I ran r2SCAN calculations in VASP 6.6.1 for 6 crystals that contain magnesium, and the table gives the elastic constant C33, band gap and phonon-limited electron mobility at 300 K that came out of them. For the mobility, the bands were fitted to HSE06 in VASP, and the electron–phonon couplings come from a GGA in Quantum ESPRESSO.

| crystal | structure | C33 (GPa) | band gap (eV) | electron mobility at 300 K (cm²/(V s)) |
|---|---|---|---|---|
| MgHgO2 | R-3m | 438 | 2.27 | 133.33 |
| Mg3BN3 | P4/mmm | 291 | 0.63 | 175.17 |
| MgO | P4_2/mnm | 224 | 4.17 | 291.19 |
| SrMg2P2 | P-3m1 | 109 | 1.80 | 87.59 |
| MgSnPbS3 | P3m1 | 106 | 0.35 | 78.98 |
| MgTe | wurtzite | 62 | 3.16 | 425.12 |

The elastic constant C33 ranges from 62 GPa for MgTe to 438 GPa for MgHgO2. If I sort the crystals by elastic constant C33, the phonon-limited electron mobilities at 300 K show no clear pattern along the list.